### Crystals that contain selenium compared by minimum optical phonon frequency and density

Below are 8 crystals that contain selenium with their minimum optical phonon frequency and density. The values come from PET-OMat-S calculations in UPET.

| crystal | structure | min. optical phonon at Γ (cm⁻¹) | density (g/cm³) |
|---|---|---|---|
| Cd3Te2Se | P-3m1 | −34 | 6.858 |
| Zn3Cd3Te5Se | Cm | 27 | 5.435 |
| Pb2TeSe | P3m1 | 30 | 6.300 |
| ZnBiAsSe | R3m | 30 | 5.800 |
| MgPbTeSe | P3m1 | 30 | 4.841 |
| MgHgSe2 | R3m | 34 | 5.517 |
| NbAlSe2O2 | Cmmm | 35 | 5.389 |
| Na6SeC | P-6m2 | 42 | 2.040 |

The density ranges from 2.040 g/cm³ for Na6SeC to 6.858 g/cm³ for Cd3Te2Se. There is a general tendency for the minimum optical phonon frequency to decrease as the density increases. Compare Pb2TeSe with Zn3Cd3Te5Se: the density is 6.300 g/cm³ and 5.435 g/cm³ respectively, so Pb2TeSe has the higher density, yet its minimum optical phonon frequency is higher (30 cm⁻¹ against 27 cm⁻¹). MgHgSe2 and MgPbTeSe are a further exception. MgHgSe2 has the higher density (5.517 g/cm³ against 4.841 g/cm³), yet its minimum optical phonon frequency of 34 cm⁻¹ is higher than that of MgPbTeSe, which is 30 cm⁻¹. Any negative number among the tabulated phonon frequencies represents an imaginary frequency. Hence the structure is not stable in this arrangement. Bear in mind that some of these crystals exist only on paper, and calculations like these cannot tell whether all of them can be made.